The table below lists the mean nearest-neighbour distance and surface energy of 12 films with (010) faces, all of which were calculated with SevenNet-l3i5 in SevenNet.

| crystal | crystal structure | film | mean nearest-neighbour distance (Å) | surface energy (J/m²) |
|---|---|---|---|---|
| W3Mo(010) | Immm | 4.5 Å | 2.67 | 3.03 |
| Cd4Se3S(010) | Cm | 8.7 Å | 2.58 | 0.25 |
| Ga6As5P(010) | Cm | 12.1 Å | 2.42 | 0.53 |
| CoAuSe4(010) | P2_1/c | 12.0 Å | 2.40 | 0.14 |
| CoNiSiGe(010) | P2_1/m | 4.9 Å | 2.24 | 1.37 |
| Hf2Ti2CN(010) | Cmmm | 11.4 Å | 2.15 | 1.62 |
| ZrTiN(010) | Cmmm | 15.4 Å | 2.15 | 1.47 |
| Ta3CN2(010) | Amm2 | 9.1 Å | 2.05 | 2.47 |
| HfSnO4(010) | Pnc2 | 4.9 Å | 1.98 | 1.59 |
| TaVO5(010) | P2_1/m | 3.7 Å | 1.78 | 0.46 |
| NbVO5(010) | Cm | 7.5 Å | 1.76 | 0.39 |
| Si2N2O(010) | Cmc2_1 | 5.5 Å | 1.64 | 2.07 |

The mean nearest-neighbour distance and the surface energy do not appear to be connected in any clear way for these crystals. Of all the entries, W3Mo(010) shows the largest mean nearest-neighbour distance, namely 2.67 Å, and Si2N2O(010) the smallest, namely 1.64 Å.